### Calculated mean nearest-neighbour distance and formation energy of crystals of space group I4/mmm

This table collects calculated mean nearest-neighbour distance and formation energy for 17 crystals of space group I4/mmm. All values come from LDA calculations carried out in VASP.

| crystal | mean nearest-neighbour distance (Å) | formation energy (eV/atom) |
|---|---|---|
| SiGe2 | 2.704 | 0.377 |
| CdBi2 | 3.252 | 0.133 |
| VSi3 | 2.532 | 0.036 |
| SrAl2Ag2 | 2.750 | -0.280 |
| W4N3 | 2.109 | -0.297 |
| Ge5SeS4 | 2.624 | -0.316 |
| Sn3PbTe2Se2 | 3.045 | -0.346 |
| SnPb3Te2Se2 | 3.075 | -0.390 |
| VCo2Si2 | 2.281 | -0.423 |
| TaV4C5 | 2.033 | -0.495 |
| Nb2VB3 | 2.181 | -0.498 |
| MoSi2 | 2.575 | -0.582 |
| CeFe2Si2 | 2.403 | -0.750 |
| Hf4TaC5 | 2.248 | -0.980 |
| ZrV4N5 | 1.983 | -1.476 |
| ZrNb4N5 | 2.167 | -1.583 |
| Nb2O5 | 1.895 | -2.868 |

In this table the highest formation energy belongs to SiGe2 (0.377 eV/atom) and the lowest to Nb2O5 (-2.868 eV/atom). As a rule, though not without exceptions, the crystals whose formation energy is higher also have the larger mean nearest-neighbour distance.

Compared with MoSi2, W4N3 has the higher formation energy (-0.297 eV/atom against -0.582 eV/atom) and yet the smaller mean nearest-neighbour distance (2.109 Å against 2.575 Å). A further exception is found in VSi3 and SnPb3Te2Se2. Although the formation energy of VSi3 is higher, at 0.036 eV/atom compared with -0.390 eV/atom, its mean nearest-neighbour distance (2.532 Å) is smaller than that of SnPb3Te2Se2 (3.075 Å). The 3 crystals that contain niobium have a mean formation energy of -1.650 eV/atom, against -0.413 eV/atom for the others.